Calculated surface energy and mean nearest-neighbour distance for films with (100) faces

The table lists the surface energy and mean nearest-neighbour distance of 15 films with (100) faces, all calculated with MACE-MPA-0 in MACE.

\begin{tabular}{lrrrr}
\hline
crystal & crystal structure & film & surface energy (J/m²) & mean nearest-neighbour distance (Å) \\
\hline
HfW(100) & Cmmm & 10.0 Å & 2.09 & 2.78 \\
CaPbB4C4(100) & I422 & 8.1 Å & 2.17 & 1.74 \\
WMoSi4(100) & C2/m & 8.1 Å & 2.28 & 2.56 \\
InCu3O2(100) & P2 & 4.6 Å & 0.50 & 1.93 \\
PtRu3(100) & Imm2 & 5.4 Å & 2.74 & 2.58 \\
YCrO3(100) & Pnma & 8.4 Å & 1.45 & 2.02 \\
Ga2O3(100) & C2/m & 17.9 Å & 0.44 & 1.88 \\
NaYBi(100) & I4/mmm & 9.0 Å & 0.60 & 3.18 \\
NiPd(100) & C2/m & 8.7 Å & 1.56 & 2.53 \\
Al2GaAs3(100) & I-4m2 & 6.1 Å & 0.63 & 2.45 \\
ZrGeO4(100) & Cmmm & 9.8 Å & 0.77 & 1.93 \\
Al6CuRu2(100) & C2/m & 12.5 Å & 1.38 & 2.58 \\
NbGaO4(100) & Cmmm & 9.8 Å & 1.54 & 1.93 \\
RbRuMoAs2(100) & I-4m2 & 3.9 Å & 0.89 & 2.67 \\
In2SbAs(100) & Pmn2\_1 & 9.1 Å & 0.40 & 2.70 \\
\hline
\end{tabular}

The mean nearest-neighbour distance ranges from 1.74 Å for CaPbB4C4(100) to 3.18 Å for NaYBi(100). Between mean nearest-neighbour distance and surface energy the table reveals no consistent trend. PtRu3(100) and NiPd(100) have almost the same mean nearest-neighbour distance (2.58 Å and 2.53 Å) but a clearly different surface energy (2.74 J/m² and 1.56 J/m²).